Here we compare 12 point defects in crystals that contain nitrogen by their maximum atomic spin moment, distance to the site's neighbours, gap between filled and empty levels and change in volume per atom. All values come from calculations with r2SCAN in the unnamed code.

| crystal | crystal structure | defect | max. spin moment of an atom (μB) | mean distance to neighbours (Å) | gap between filled and empty levels (eV) | change in volume (%) |
|---|---|---|---|---|---|---|
| Ag3SeNO3 | R3c | P-doped, cell of 32 atoms | 0.23 | 1.5758 | 0.0 | -2.476 |
| Li2PNO2 | Cmc2_1 | 12.5% C | 0.37 | 1.7230 | 1.8 | 1.147 |
| CuBC4N4 | P-43m | Al-doped, cell of 40 atoms | 0.09 | 1.8277 | 0.0 | -1.315 |
| LiGe2N3 | Cmc2_1 | C-doped, cell of 36 atoms | 0.43 | 1.8735 | 1.3 | 0.969 |
| HfSiN2O | P2_1 | Ga-doped, cell of 30 atoms | 0.43 | 1.8842 | 0.3 | 2.419 |
| SiGe5N8 | Cc | C-doped, cell of 28 atoms | 0.47 | 1.8990 | 1.8 | 0.835 |
| Al4GaInN6 | Cm | C-doped, cell of 48 atoms | 0.38 | 2.0009 | 0.8 | 0.745 |
| MgGa2GeN4 | I-4 | Zn-doped, cell of 40 atoms | 0.13 | 2.0025 | 0.0 | 0.335 |
| AlGa2N3 | Imm2 | Ti-doped, cell of 30 atoms | 0.60 | 2.0033 | 0.0 | 1.107 |
| CuPN2 | I-42d | Pd-doped, cell of 64 atoms | 0.58 | 2.1999 | 0.6 | 0.786 |
| Mg2InSbN4 | Pmn2_1 | Ag-doped, cell of 64 atoms | 0.26 | 2.2548 | 0.2 | 0.732 |
| Y2ScAlN4 | R-3m | C-doped, cell of 32 atoms | 0.43 | 2.3331 | 0.3 | 0.934 |

When we move to crystals whose change in volume per atom is larger, the maximum atomic spin moment mostly becomes larger too. Compare Li2PNO2 with 12.5% C with Pd-doped CuPN2: the change in volume per atom is 1.147 % for Li2PNO2 with 12.5% C and 0.786 % for Pd-doped CuPN2, while the maximum atomic spin moment is 0.37 μB and 0.58 μB. So the crystal with the larger change in volume per atom here has the smaller maximum atomic spin moment. Of all entries, Ti-doped AlGa2N3 has the largest maximum atomic spin moment, at 0.60 μB, and Al-doped CuBC4N4 the smallest maximum atomic spin moment, at 0.09 μB.